Listed below are 9 crystals that contain aluminium with their volume per atom and elastic constant C12, as calculated with LDA in GPAW.

```
crystal	volume per atom (Å³)	C12 (GPa)
Al3InSb4 (P-4m2)	29.466	24.8
AlGa2AsP2 (I-4m2)	20.800	35.4
Al2InAs3 (P3m1)	23.906	44.0
YAlRh3 (cubic perovskite)	17.287	54.2
AlGaS3 (R3c)	17.208	83.0
AlCuO2 (R-3m)	9.684	85.1
AlCu (CsCl type)	12.526	141.5
AlFe (CsCl type)	11.219	156.4
AlRh (CsCl type)	12.932	171.1
```

Crystals with a larger volume per atom tended to have a lower elastic constant C12. Compared with AlCuO2, AlRh had a larger volume per atom, 12.932 Å³ against 9.684 Å³, but a higher elastic constant C12, 171.1 GPa against 85.1 GPa, contrary to the tendency.